Films with (110) faces that contain ruthenium and their maximum atomic spin moment and work function

This section reports the maximum atomic spin moment and work function of 10 films with (110) faces that contain ruthenium. The values were computed at the PBEsol level using VASP.

| crystal | crystal structure | film | max. spin moment of an atom (μB) | work function (eV) |
|---|---|---|---|---|
| TiTaCoRu(110) | P4mm | 6.4 Å | 0.836 | 4.56 |
| Ta2CoRu(110) | P4/mmm | 6.4 Å | 0.958 | 4.56 |
| Al4CoPtRu2(110) | P4/mmm | 4.2 Å | 1.108 | 4.84 |
| AlCoNiRu(110) | F-43m | 4.1 Å | 1.526 | 4.72 |
| Co3Ni2Ru(110) | Pmmm | 8.1 Å | 1.733 | 5.18 |
| CoRu2Sn(110) | Heusler | 6.5 Å | 1.736 | 4.67 |
| Co2Rh2Ru(110) | I4/mmm | 3.7 Å | 1.857 | 5.01 |
| Fe5Ru2(110) | – | 14 Å, Ru at the surface | 2.327 | 5.32 |
| Fe2NiRu(110) | P4/mmm | 4.2 Å | 2.620 | 4.85 |
| Fe5Co3Ru2(110) | – | 10 Å, Ru at the surface | 2.751 | 5.14 |

The work function hardly separates Al4CoPtRu2(110) (4.84 eV) from Fe2NiRu(110) (4.85 eV). The maximum atomic spin moment does, with 1.108 μB against 2.620 μB. In general, the maximum atomic spin moment rises with the work function, though not in every case.

The tendency does not hold for Co3Ni2Ru(110) and Fe2NiRu(110). Of the two, Co3Ni2Ru(110) has the larger work function, at 5.18 eV compared with 4.85 eV. Its maximum atomic spin moment, however, is smaller: 1.733 μB compared with 2.620 μB. The tendency is broken once more by Al4CoPtRu2(110) in comparison with CoRu2Sn(110). Of the two, Al4CoPtRu2(110) shows the larger work function, 4.84 eV as opposed to 4.67 eV. Its maximum atomic spin moment of 1.108 μB is smaller than that of CoRu2Sn(110), which is 1.736 μB. The mean work function is 5.10 eV for the 3 crystals that contain iron. It is 4.79 eV for all other crystals in the table.